The table summarizes PBE results from VASP 6.6.1 for the density, mean nearest-neighbour distance and minimum direct gap of 6 crystals of three elements. The mean atomic mass in the table requires no calculation, since it follows from the formula.

```
crystal,structure,density (g/cm³),mean nearest-neighbour distance (Å),mean atomic mass (u),minimum direct gap (eV)
Zr3SnO8,I-42m,6.16,2.05,43.36,3.7
ZrS2O6,Pa-3,2.75,1.61,27.93,3.5
V2ZnO6,C2,3.39,1.75,29.25,2.5
YGa3N4,Cm,5.49,2.00,44.26,1.5
Zn4Se3O,P-43m,5.25,2.23,64.30,0.3
Cd5Te4S,R3m,5.38,2.77,110.45,0.3
```

There is a general trend for the mean atomic mass to be higher where the mean nearest-neighbour distance is larger. Not every crystal follows this pattern. Compare Zr3SnO8 and YGa3N4, whose mean nearest-neighbour distance values are 2.05 Å and 2.00 Å, respectively. Although the mean nearest-neighbour distance of Zr3SnO8 is larger, its mean atomic mass (43.36 u) is lower than that of YGa3N4 (44.26 u). The mean nearest-neighbour distance spans from 1.61 Å for ZrS2O6 up to 2.77 Å for Cd5Te4S.